Here are 8 crystals of space group R-3. For each one we give the volume per atom, shear modulus, minimum optical phonon frequency and elastic constant C13, calculated with PET-OMat-S in UPET 0.3.1.

```json
[
  {"crystal": "Li2TaPO6", "volume per atom (Å³)": 9.12, "shear modulus (GPa)": 126, "min. optical phonon at Γ (cm⁻¹)": 142.6, "C13 (GPa)": 133.99},
  {"crystal": "Al10CoW", "volume per atom (Å³)": 15.14, "shear modulus (GPa)": 60, "min. optical phonon at Γ (cm⁻¹)": 99.1, "C13 (GPa)": 77.38},
  {"crystal": "MgSiO3", "volume per atom (Å³)": 9.07, "shear modulus (GPa)": 118, "min. optical phonon at Γ (cm⁻¹)": 266.5, "C13 (GPa)": 68.13},
  {"crystal": "FeNi3S8", "volume per atom (Å³)": 14.34, "shear modulus (GPa)": 65, "min. optical phonon at Γ (cm⁻¹)": 138.7, "C13 (GPa)": 64.01},
  {"crystal": "Cu5AgSn6", "volume per atom (Å³)": 20.28, "shear modulus (GPa)": 24, "min. optical phonon at Γ (cm⁻¹)": 47.1, "C13 (GPa)": 50.07},
  {"crystal": "CsAlC2O6", "volume per atom (Å³)": 13.55, "shear modulus (GPa)": 30, "min. optical phonon at Γ (cm⁻¹)": 64.4, "C13 (GPa)": 34.05},
  {"crystal": "RbAlC2O6", "volume per atom (Å³)": 12.63, "shear modulus (GPa)": 35, "min. optical phonon at Γ (cm⁻¹)": 86.6, "C13 (GPa)": 33.26},
  {"crystal": "KAlC2O6", "volume per atom (Å³)": 11.87, "shear modulus (GPa)": 37, "min. optical phonon at Γ (cm⁻¹)": 124.6, "C13 (GPa)": 32.88}
]
```

Crystals with a higher minimum optical phonon frequency tend to have a higher shear modulus as well. Take MgSiO3 and Li2TaPO6. The minimum optical phonon frequency of MgSiO3 is higher, 266.5 cm⁻¹ against 142.6 cm⁻¹. But its shear modulus is lower, 118 GPa against 126 GPa. The shear modulus spans a range from 24 GPa for Cu5AgSn6 to 126 GPa for Li2TaPO6. In the series KAlC2O6 37 GPa, RbAlC2O6 35 GPa, CsAlC2O6 30 GPa, one element moves down its group. The shear modulus goes down every time.